Calculations with PET-OMAD-S in UPET provide the surface energy and mean nearest-neighbour distance of the 10 films with (10-10) faces gathered in the table below.

```
crystal,crystal structure,film,surface energy (J/m²),mean nearest-neighbour distance (Å)
BN(10-10),wurtzite,13.2 Å,2.28,1.5170
Nb2SiN3(10-10),P-3m1,7.4 Å,1.51,1.9106
TiNbC2(10-10),R-3m,5.4 Å,3.93,2.0173
TiTaC2(10-10),R-3m,3.6 Å,3.21,2.0545
TaNbN2(10-10),P-3m1,5.0 Å,1.98,2.1029
TaCr2(10-10),P6_3/mmc,4.2 Å,3.30,2.3929
Na2BrCl(10-10),R-3m,10.8 Å,0.47,2.7043
CuAu5Sn6(10-10),P-3m1,7.5 Å,0.68,2.7047
CdTe(10-10),wurtzite,12.1 Å,0.23,2.7683
KTlCl2(10-10),P-3m1,3.7 Å,0.17,2.9797
```

A tendency can be seen between the two properties, in that a larger mean nearest-neighbour distance usually comes with a lower surface energy. A departure from this tendency is seen for TaCr2(10-10) and Nb2SiN3(10-10). Of the two, TaCr2(10-10) has the larger mean nearest-neighbour distance, 2.3929 Å compared with 1.9106 Å, whereas its surface energy, 3.30 J/m², is higher than the 1.51 J/m² of Nb2SiN3(10-10). The tendency is broken as well by TiNbC2(10-10) and BN(10-10). Of the two, TiNbC2(10-10) has the larger mean nearest-neighbour distance (2.0173 Å against 1.5170 Å), whereas its surface energy is higher: 3.93 J/m² for TiNbC2(10-10) and 2.28 J/m² for BN(10-10).